## Calculated defect formation energy and gap between filled and empty levels of point defects in crystals that contain nitrogen

The table below collects the calculated defect formation energy and gap between filled and empty levels of 6 point defects in crystals that contain nitrogen, obtained with PBEsol in Quantum ESPRESSO.

```
crystal    crystal structure                                                                                              defect  defect formation energy (eV)  gap between filled and empty levels (eV)
Al2In2PN3                 Pm  Al-on-In antisite (next to 2 N and 2 P), −2.4% biaxial strain in the (001) plane, cell of 32 atoms                        -3.019                                      0.00
In4AsN3                P-43m                                                                    F interstitial, cell of 33 atoms                        -2.364                                      0.00
Ga2CdGeN4                I-4                                                                 Ga-on-Ge antisite, cell of 32 atoms                         1.039                                      0.00
AlGaIn2N4                I-4                        In-on-Al antisite, +1.5% biaxial strain in the (001) plane, cell of 32 atoms                         3.153                                      0.61
YGaN2                  P-4m2                                                                         Y vacancy, cell of 31 atoms                         7.747                                      0.09
Al5GaN6                 P3m1                                                          Al vacancy (site 4 of 5), cell of 47 atoms                         9.312                                      0.17
```

For the 3 crystals that contain aluminium, the gap between filled and empty levels averages 0.26 eV, whereas the other crystals average 0.03 eV. Crystals with a larger gap between filled and empty levels mostly have a higher defect formation energy as well. An exception appears with the In-on-Al antisite in AlGaIn2N4 and the Y vacancy in YGaN2. Although the In-on-Al antisite in AlGaIn2N4 has the larger gap between filled and empty levels (0.61 eV against 0.09 eV), its defect formation energy of 3.153 eV is lower than the 7.747 eV of the Y vacancy in YGaN2. All defects considered here are neutral, with energies given for atoms exchanged with the pure elements.